The table below lists elastic constant C44, mean nearest-neighbour distance and longitudinal speed of sound for 14 crystals of three elements, calculated with PET-OMat-S in UPET.

```json
[
  {"crystal": "B4PN3 (P-43m)", "C44 (GPa)": 284, "mean nearest-neighbour distance (Å)": 1.6680, "longitudinal speed of sound (km/s)": 13.70},
  {"crystal": "BeFeCo2 (P4/mmm)", "C44 (GPa)": 141, "mean nearest-neighbour distance (Å)": 2.3605, "longitudinal speed of sound (km/s)": 6.31},
  {"crystal": "Al2RhIr (P4/mmm)", "C44 (GPa)": 116, "mean nearest-neighbour distance (Å)": 2.6049, "longitudinal speed of sound (km/s)": 5.63},
  {"crystal": "ThFe2Si2 (I4/mmm)", "C44 (GPa)": 100, "mean nearest-neighbour distance (Å)": 2.4586, "longitudinal speed of sound (km/s)": 5.68},
  {"crystal": "Fe2CoPd (I4/mmm)", "C44 (GPa)": 84, "mean nearest-neighbour distance (Å)": 2.5929, "longitudinal speed of sound (km/s)": 4.78},
  {"crystal": "VCrN2 (P4/mmm)", "C44 (GPa)": 81, "mean nearest-neighbour distance (Å)": 2.0536, "longitudinal speed of sound (km/s)": 8.20},
  {"crystal": "HfCoO3 (R-3)", "C44 (GPa)": 53, "mean nearest-neighbour distance (Å)": 2.0485, "longitudinal speed of sound (km/s)": 5.34},
  {"crystal": "BeCuS2 (P-4m2)", "C44 (GPa)": 39, "mean nearest-neighbour distance (Å)": 2.1456, "longitudinal speed of sound (km/s)": 5.92},
  {"crystal": "KNiF3 (cubic perovskite)", "C44 (GPa)": 35, "mean nearest-neighbour distance (Å)": 2.2025, "longitudinal speed of sound (km/s)": 5.77},
  {"crystal": "ZrAlC2 (R-3m)", "C44 (GPa)": 34, "mean nearest-neighbour distance (Å)": 2.2404, "longitudinal speed of sound (km/s)": 7.21},
  {"crystal": "AlGa5As6 (R3)", "C44 (GPa)": 32, "mean nearest-neighbour distance (Å)": 2.4855, "longitudinal speed of sound (km/s)": 4.81},
  {"crystal": "AlCu7Ag8 (P3m1)", "C44 (GPa)": 30, "mean nearest-neighbour distance (Å)": 2.6742, "longitudinal speed of sound (km/s)": 4.01},
  {"crystal": "In5Sb3As2 (I-4m2)", "C44 (GPa)": 27, "mean nearest-neighbour distance (Å)": 2.7731, "longitudinal speed of sound (km/s)": 3.58},
  {"crystal": "BeCd2Te3 (P3m1)", "C44 (GPa)": 15, "mean nearest-neighbour distance (Å)": 2.6593, "longitudinal speed of sound (km/s)": 3.34}
]
```

As a tendency, the crystals whose longitudinal speed of sound is higher show a smaller mean nearest-neighbour distance. Compared with HfCoO3, BeFeCo2 has a higher longitudinal speed of sound, 6.31 km/s against 5.34 km/s. Its mean nearest-neighbour distance, however, is larger: 2.3605 Å against 2.0485 Å. The largest mean nearest-neighbour distance in the table is that of In5Sb3As2, at 2.7731 Å, and the smallest is that of B4PN3, at 1.6680 Å.